Density of states near the Fermi level and substitution energy calculated for indium-doped crystals

Calculated values of density of states near the Fermi level and substitution energy are given below for 20 indium-doped crystals. All were obtained with r2SCAN using VASP.

```
crystal     crystal structure                             defect  DOS within 0.4 eV of the Fermi level (states/eV per atom)  substitution energy (eV)
HfWO4                    Cmmm         In-doped, cell of 24 atoms                                                       0.46                    -2.158
Ti3Au                   Pm-3n         In-doped, cell of 32 atoms                                                       0.98                     0.810
NaLiSn4As4               P2/m         In-doped, cell of 30 atoms                                                       0.21                     0.011
TaAl3                  I4/mmm         In-doped, cell of 36 atoms                                                       0.17                     1.105
HfNi2Si2               I4/mmm         In-doped, cell of 25 atoms                                                       0.54                     2.544
Ti5Ga4               P6_3/mcm         In-doped, cell of 36 atoms                                                       0.92                     0.539
CdSnSe2                P4/mmm         In-doped, cell of 32 atoms                                                       0.19                     0.091
Si                   I4_1/amd         In-doped, cell of 48 atoms                                                       0.35                     0.521
Zr3Au                   Pm-3n         In-doped, cell of 32 atoms                                                       0.91                     0.322
NiSi2                fluorite         In-doped, cell of 24 atoms                                                       0.25                     0.911
NbSiAs                 P4/nmm         In-doped, cell of 24 atoms                                                       0.25                     1.959
Ba2IrO4                I4/mmm         In-doped, cell of 35 atoms                                                       0.42                    -3.068
TaSn3Se8                    –  In-doped, sheet, cell of 24 atoms                                                       0.16                    -0.510
Si3Ge3SnC                Pmm2         In-doped, cell of 32 atoms                                                       0.13                    -0.193
LaSi2                I4_1/amd         In-doped, cell of 30 atoms                                                       0.44                     0.445
Co                        fcc         In-doped, cell of 27 atoms                                                       0.72                     1.136
Ca2CuO3                  Immm         In-doped, cell of 30 atoms                                                       0.16                     0.547
Ti3VSi2Ge2               Pmmm         In-doped, cell of 32 atoms                                                       0.61                     1.181
GeSb2Te4                 R-3m         In-doped, cell of 28 atoms                                                       0.43                    -0.951
Si9GeC2                    Cm         In-doped, cell of 24 atoms                                                       0.17                     1.535
```

Among the crystals listed, In-doped HfNi2Si2 has the highest substitution energy, at 2.544 eV, and In-doped Ba2IrO4 the lowest, at -3.068 eV. The substitution energy and the density of states near the Fermi level do not appear to be related in any clear way here. When the 3 crystals that contain oxygen are taken separately, their mean substitution energy is -1.560 eV, against 0.674 eV for all others. A close match in the substitution energy is found between In-doped Ti5Ga4 and In-doped Ca2CuO3 (0.539 eV and 0.547 eV). Their densities of states near the Fermi level, 0.92 states/eV per atom and 0.16 states/eV per atom, are clearly apart. Only neutral defects are considered, and the energies are stated for exchange of atoms with the pure elements.